Here you will find calculated values of the density of states near the Fermi level and distance to the site's neighbours for 10 point defects in crystals that contain carbon. The calculations were done with PBEsol in VASP.

| crystal | crystal structure | defect | DOS within 0.4 eV of the Fermi level (states/eV per atom) | mean distance to neighbours (Å) |
|---|---|---|---|---|
| Ti3WC4 | R-3m | 16.7% V | 0.340 | 2.0993 |
| WMo2C3 | P-6m2 | Cr-doped, cell of 24 atoms | 0.226 | 2.1341 |
| TaC | rock salt | V-doped, cell of 32 atoms | 0.334 | 2.1832 |
| Hf4CN3 | Cmmm | 16.7% B | 0.228 | 2.2832 |
| HfC | I4/mmm | 25% Sc, +0.5% biaxial strain in the (001) plane | 0.266 | 2.3182 |
| Si2Ge3C | P3m1 | 16.7% Al | 0.159 | 2.4299 |
| ZrTiCN | P4/mmm | Pb-doped, cell of 32 atoms | 0.324 | 2.4627 |
| LiC6 | P6/mmm | Cu-doped, −3% biaxial strain in the (0001) plane, cell of 42 atoms | 0.161 | 2.6346 |
| Cr2AlC | P6_3/mmc | Pb-doped, cell of 32 atoms | 0.900 | 2.7786 |
| Ti3GeC2 | P6_3/mmc | 16.7% Sn | 0.307 | 2.9460 |

Ti3GeC2 with 16.7% Sn has the largest distance to the site's neighbours in this set, 2.9460 Å, while Ti3WC4 with 16.7% V has the smallest, 2.0993 Å. Knowing the density of states near the Fermi level of a crystal in this set does not tell you much about its distance to the site's neighbours.